The following data cover 8 crystals that contain cadmium. Their effective electron mass and effective hole mass were calculated with PW91, using FLEUR. Each structure had first been relaxed with PBE. Unlike the other values, the mean atomic mass is fixed by the formula and was not calculated.

| crystal | structure | electron mass (mₑ) | mean atomic mass (u) | hole mass (mₑ) |
|---|---|---|---|---|
| BeCd2SeS2 | P3m1 | 0.158 | 62.82 | 0.4 |
| CdPbF4 | P4/mmm | 0.501 | 65.93 | 2.4 |
| Cd4TeS3 | Pmm2 | 0.079 | 84.18 | 0.5 |
| Cd3HgSeS3 | Pm | 0.060 | 89.12 | 0.2 |
| Cd4TeSeS2 | Pm | 0.065 | 90.04 | 0.5 |
| Cd2TeS | P-4m2 | 0.060 | 96.12 | 0.1 |
| CdPbSeS | P3m1 | 0.231 | 107.66 | 0.7 |
| CdTe | wurtzite | 0.053 | 120.00 | 0.2 |

On the whole, a larger effective hole mass goes with a larger effective electron mass. Cd4TeSeS2 is an exception: its effective hole mass is larger than that of BeCd2SeS2 (0.5 mₑ against 0.4 mₑ), yet its effective electron mass is smaller (0.065 mₑ against 0.158 mₑ). Averaged over the 4 crystals that contain tellurium, the effective electron mass is 0.064 mₑ. For the others the mean is 0.237 mₑ.